The table lists the density of states at the Fermi level and Fermi velocity of 6 crystals that contain molybdenum. All values were calculated with PBEsol in FLEUR MaX-R8.1. A relaxation with PBE preceded these calculations.

<table>
<tr><th>crystal</th><th>structure</th><th>DOS at the Fermi level (states/eV per atom)</th><th>mean Fermi velocity (×10⁵ m/s)</th></tr>
<tr><td>TiMo</td><td>Cmmm</td><td>1.200</td><td>4.42</td></tr>
<tr><td>TiNbMo2</td><td>Heusler</td><td>1.197</td><td>4.78</td></tr>
<tr><td>TiMo</td><td>CsCl type</td><td>1.899</td><td>4.12</td></tr>
<tr><td>TiMo</td><td>R-3m</td><td>1.304</td><td>4.09</td></tr>
<tr><td>TaMo</td><td>Cmmm</td><td>0.705</td><td>6.55</td></tr>
<tr><td>NbAlMo2</td><td>Heusler</td><td>0.872</td><td>4.20</td></tr>
</table>

In most cases a higher density of states at the Fermi level goes with a lower Fermi velocity. This is a tendency, not a law. Compare TiMo (Cmmm) and NbAlMo2. The density of states at the Fermi level of TiMo (Cmmm) is higher: 1.200 states/eV per atom against 0.872 states/eV per atom. But its Fermi velocity is higher: 4.42 ×10⁵ m/s against 4.20 ×10⁵ m/s. The density of states at the Fermi level is highest for TiMo (CsCl type), 1.899 states/eV per atom, and lowest for TaMo, 0.705 states/eV per atom.